For each of 11 crystals that contain scandium, the table gives the Young's modulus, volume per atom and Debye temperature as calculated with PET-OMAD-S in UPET.

```
crystal      structure  Young's modulus (GPa)  volume per atom (Å³)  elastic Debye temperature (K)
Sc2ZnGa         P4/mmm                    114                18.006                          372.8
Y3ScCu4          Im-3m                     91                19.197                          297.3
Y3Sc2InSb6        P3m1                     70                27.148                          231.2
YScPt2Sb2        P-4m2                    138                22.085                          278.8
Sc3GaN4          Pm-3m                    362                10.797                          818.5
Sc6AlGa3N10       Amm2                    370                10.469                          821.6
ScAlGaBP4           P1                     75                18.742                          381.2
Sc2AlN3         Cmc2_1                    189                12.080                          647.1
Sc4Cu3Ag         Im-3m                    101                17.290                          332.8
Sc2GeS4           Cmme                    112                19.863                          439.1
Y2ScInN4          R-3m                    253                13.035                          564.9
```

The largest volume per atom in the table belongs to Y3Sc2InSb6 (27.148 Å³), the smallest to Sc6AlGa3N10 (10.469 Å³). The volume per atom and the Debye temperature tend to move in opposite directions in this set.

The tendency does not hold for Sc2GeS4 and Sc4Cu3Ag. With 19.863 Å³ against 17.290 Å³, Sc2GeS4 has the larger volume per atom, but its Debye temperature, 439.1 K, is higher than that of Sc4Cu3Ag, 332.8 K. Averaged over the 4 crystals that contain nitrogen, the volume per atom is 11.595 Å³. For the rest it is 20.333 Å³.